Computed minimum direct gaps of crystals of two elements

For 16 crystals of two elements, the minimum direct gaps listed in the table are results of calculations carried out with VASP at the EV93 level. All crystals were first relaxed at the r2SCAN level, and these structures were then used throughout. Only the mean atomic mass is independent of the calculations, being determined by the formula alone.

| crystal | minimum direct gap (eV) | mean atomic mass (u) |
|---|---|---|
| SiGe (P-3m1) | 0.473 | 50.4 |
| SiGe (Pmma) | 0.923 | 50.4 |
| WO3 (P4/ncc) | 1.429 | 58.0 |
| CdO2 (Pa-3) | 1.947 | 48.1 |
| CeO2 (fluorite) | 2.021 | 57.4 |
| GaN (wurtzite) | 2.220 | 41.9 |
| Ga2O3 (R3m) | 2.500 | 37.5 |
| Ga2O3 (P6_3/mmc) | 2.648 | 37.5 |
| Ga2O3 (C2/m) | 2.817 | 37.5 |
| GaN (rock salt) | 2.836 | 41.9 |
| BaS (rock salt) | 2.905 | 84.7 |
| ZnS (R3m) | 2.917 | 48.7 |
| SiC (R3m) | 3.364 | 20.0 |
| Ga2O3 (R-3c) | 3.435 | 37.5 |
| BeS (zinc blende) | 5.817 | 20.5 |
| Al2O3 (R-3c) | 6.635 | 20.4 |

Taken together, the entries show the minimum direct gap falling as the mean atomic mass grows in most cases, so that a higher mean atomic mass mostly goes with a smaller minimum direct gap. A counterexample is provided by BaS, whose mean atomic mass is higher than that of CdO2 (84.7 u against 48.1 u) while its minimum direct gap is larger (2.905 eV against 1.947 eV).